We calculate the refractive index and band gap of 7 crystals of three elements with r2SCAN+D3(BJ) in the unnamed plane-wave code, and the table below gives the results.

\begin{tabular}{lrr}
\hline
crystal & long-wavelength refractive index & band gap (eV) \\
\hline
LaLuO3 (P-6m2) & 1.856 & 2.242 \\
AlGa2N3 (Cm) & 2.221 & 3.127 \\
TiGeO4 (P6\_3mc) & 1.585 & 4.874 \\
Na3Li5Se4 (P-43m) & 1.950 & 3.452 \\
ZnGeP2 (I-42d) & 3.237 & 1.409 \\
Si3CN4 (Pm) & 2.275 & 1.260 \\
LuSbO4 (I4\_1/a) & 2.059 & 3.077 \\
\hline
\end{tabular}

TiGeO4 has the largest band gap in the table, 4.874 eV, and Si3CN4 has the smallest band gap, 1.260 eV. We see band gap and refractive index move in opposite directions in most rows: a crystal with a larger band gap usually has a lower refractive index.

AlGa2N3 and LaLuO3 go against this tendency. The band gap of AlGa2N3 is larger (3.127 eV against 2.242 eV), yet its refractive index is higher (2.221 against 1.856). Among the crystals that contain oxygen, 3 in all, the mean band gap is 3.398 eV. For the rest it is 2.312 eV.